# Computed ionisation energy, electron affinity and mean nearest-neighbour distance for films with (0001) faces

Listed here are 10 films with (0001) faces together with their ionisation energy, electron affinity and mean nearest-neighbour distance. All values were obtained from LDA calculations carried out in GPAW.

\begin{tabular}{lrrrrr}
\hline
crystal & crystal structure & film & ionisation energy (eV) & electron affinity (eV) & mean nearest-neighbour distance (Å) \\
\hline
LuOF(0001) & R-3m & 18.6 Å & 6.86 & 2.25 & 2.226 \\
Na3Bi(0001) & P6\_3/mmc & 14.4 Å & 3.01 & 2.90 & 3.083 \\
Bi(0001) & R-3m & 3.8 Å & 4.94 & 4.46 & 3.047 \\
KMo3S3(0001) & P6\_3/m & 8.8 Å & 4.67 & 4.50 & 2.504 \\
Ga2O3(0001) & R-3c & 6.7 Å & 7.74 & 4.60 & 1.881 \\
Ge3N4(0001) & P6\_3/m & 6.1 Å & 6.46 & 5.21 & 1.783 \\
Te(0001) & P3\_121 & 17.9 Å & 5.30 & 5.22 & 3.032 \\
GeS2(0001) & P3\_221 & 9.2 Å & 6.77 & 5.44 & 2.167 \\
GeO2(0001) & P3\_121 & 7.5 Å & 8.46 & 5.67 & 1.761 \\
In2S3(0001) & R-3c & 11.6 Å & 6.89 & 6.16 & 2.535 \\
\hline
\end{tabular}

There is a general tendency for the mean nearest-neighbour distance to be smaller when the ionisation energy is higher. Compared with Ge3N4(0001), In2S3(0001) has a higher ionisation energy (6.89 eV versus 6.46 eV) but a larger mean nearest-neighbour distance (2.535 Å versus 1.783 Å), contrary to the general pattern. At 3.083 Å, Na3Bi(0001) has the largest mean nearest-neighbour distance in the table, and GeO2(0001), at 1.761 Å, has the smallest.